# Results for crystals of three elements: maximum atomic spin moments

The table lists the maximum atomic spin moments of 13 crystals of three elements, which we calculate with vdW-DF in SIESTA 5.4.2. We relax the crystal structures with PBEsol before these calculations. The column of mean atomic masses needs no calculation, since the formula fixes it.

| crystal | max. spin moment of an atom (μB) | mean atomic mass (u) |
|---|---|---|
| TiVO4 (Cmmm) | 0.934 | 27.13 |
| CaNi4O8 (R-3m) | 1.228 | 30.99 |
| BaNiF4 (Cmc2_1) | 1.706 | 45.34 |
| MnAgO2 (P6_3/mmc) | 3.624 | 48.70 |
| TaVO4 (Cmmm) | 1.713 | 49.31 |
| Sr3MnN3 (P6_3/m) | 0.990 | 51.40 |
| AlCo3Cu (P2/m) | 1.540 | 53.47 |
| CsCrCl3 (C2/m) | 3.784 | 58.25 |
| CoNiGe (P3m1) | 0.188 | 63.42 |
| CaMn2Se4 (spinel) | 3.823 | 66.55 |
| Mn2ZnSe4 (spinel) | 3.694 | 70.16 |
| InCoNi (P3m1) | 0.993 | 77.48 |
| Nb5CrGa2 (P-4m2) | 1.677 | 82.00 |

- The maximum atomic spin moment is largest for CaMn2Se4, at 3.823 μB, and smallest for CoNiGe, at 0.188 μB.
- Sorting by maximum atomic spin moment leaves the mean atomic mass without a clear pattern.
- We find nearly the same maximum atomic spin moment for Sr3MnN3 and InCoNi, 0.990 μB and 0.993 μB, while their values of mean atomic mass, 51.40 u and 77.48 u, differ clearly.
- Among the crystals that contain manganese, 4 in all, the mean maximum atomic spin moment is 3.033 μB. For the rest it is 1.529 μB.